Selected crystals of space group Pm-3m that contain nitrogen and their calculated density and lattice parameter a

This table gives calculated values of the density and lattice parameter a for 6 crystals of space group Pm-3m that contain nitrogen. The calculations used SevenNet-0 and were carried out in SevenNet.

| crystal | density (g/cm³) | a (Å) |
|---|---|---|
| Mg3AsN | 3.5 | 4.244 |
| Ta4N | 15.2 | 4.315 |
| Mg3SbN | 4.1 | 4.383 |
| YAl3N4 | 4.3 | 4.422 |
| Hf3TiN4 | 11.8 | 4.486 |
| Mg3PN | 2.7 | 4.166 |

The table shows a tendency for the density to increase along with the lattice parameter a, such that crystals with a larger lattice parameter a mostly have a higher density. A counterexample is provided by YAl3N4 and Ta4N. With a lattice parameter a of 4.422 Å, YAl3N4 exceeds the 4.315 Å of Ta4N in this respect, yet its density is lower: 4.3 g/cm³, as opposed to 15.2 g/cm³ for Ta4N. The largest lattice parameter a in the table belongs to Hf3TiN4, with 4.486 Å. The smallest lattice parameter a is that of Mg3PN, with 4.166 Å. The 3 crystals that contain magnesium have a mean lattice parameter a of 4.264 Å, while the remaining crystals have a mean of 4.408 Å. In the series Mg3PN 4.166 Å, Mg3AsN 4.244 Å, Mg3SbN 4.383 Å, a single element is replaced by the next one down its group of the periodic table, and the lattice parameter a rises at each step.